Using VASP 6.6.1 with r2SCAN, we calculated the electron affinity and ionisation energy for 10 films with (111) faces. The table shows what came out. Before these calculations, the structures were relaxed with a different method, PBE.

```
crystal        crystal structure                               film  electron affinity (eV)  ionisation energy (eV)
BaF2(111)               fluorite                             18.0 Å                     0.7                     7.6
Cs2TeCl6(111)              Fm-3m                             18.7 Å                     3.3                     6.3
Mg2Pb(111)          antifluorite                              4.0 Å                     3.3                     3.6
Si(111)                  diamond                    6.3 Å, H-capped                     3.4                     5.1
Rb2TeCl6(111)              Fm-3m                             18.3 Å                     3.5                     6.4
Si3H(111)                      –   10 Å, H-capped, H at the surface                     3.6                     5.0
Ge(111)                  diamond                    6.7 Å, H-capped                     4.0                     4.8
Si3Br(111)                     –  10 Å, H-capped, Br at the surface                     4.5                     5.6
Sr3H4Br2(111)                  –            10 Å, Br at the surface                     4.6                     7.0
K2PdCl6(111)               Fm-3m                             17.2 Å                     5.7                     7.2
```

Knowing the ionisation energy of a crystal here tells us little about its electron affinity. Among the crystals that contain chlorine, 3 in all, the mean ionisation energy is 6.6 eV, while the remaining crystals average 5.5 eV. The ionisation energy spans from 3.6 eV for Mg2Pb(111) to 7.6 eV for BaF2(111).